### A look at change in volume per atom and density of states near the Fermi level in point defects in crystals that contain antimony

The table below gathers 15 point defects in crystals that contain antimony and gives their change in volume per atom and density of states near the Fermi level, all calculated with PBE in VASP.

```
crystal	crystal structure	defect	change in volume (%)	DOS within 0.4 eV of the Fermi level (states/eV per atom)
MnCoSb	half-Heusler	Ag-doped, cell of 24 atoms	3.85	0.593
GaIn2SbAs2	P3m1	Te-doped, cell of 24 atoms	3.22	0.135
AgSbTe2	R-3m	Pb-doped, cell of 28 atoms	2.56	0.245
Ga2In2SbAs3	R3m	12.5% Sn	2.08	0.097
YSb	rock salt	Sr-doped, cell of 32 atoms	1.33	0.176
ZnGeSb2	P-4m2	In-doped, cell of 32 atoms	1.29	0.418
AlInSbAs	R3m	25% Se	0.95	0.421
Ga3Sb2As	P3m1	Mg-doped, cell of 24 atoms	0.81	0.141
AlInSbN	R3m	Te-doped, cell of 28 atoms	0.75	0.234
PtSb2	Pa-3	Sn-doped, cell of 24 atoms	0.10	0.265
Hf5Sb4	P6_3/mcm	Zr-doped, cell of 36 atoms	0.09	0.581
Zr5AgSb3	P6_3/mcm	10% Hf	-0.25	0.655
Al2GaIn3Sb3As3	Cm	11.1% Ge	-0.59	0.125
AlGa3Sb3As	P3m1	16.7% Se	-1.87	0.147
In2SbP	R3m	14.3% C	-3.56	0.140
```

At one end of the range stands Ag-doped MnCoSb, whose change in volume per atom of 3.85 % is the largest here. At the other end is In2SbP with 14.3% C, with -3.56 %. No consistent relation between the change in volume per atom and the density of states near the Fermi level emerges from these values.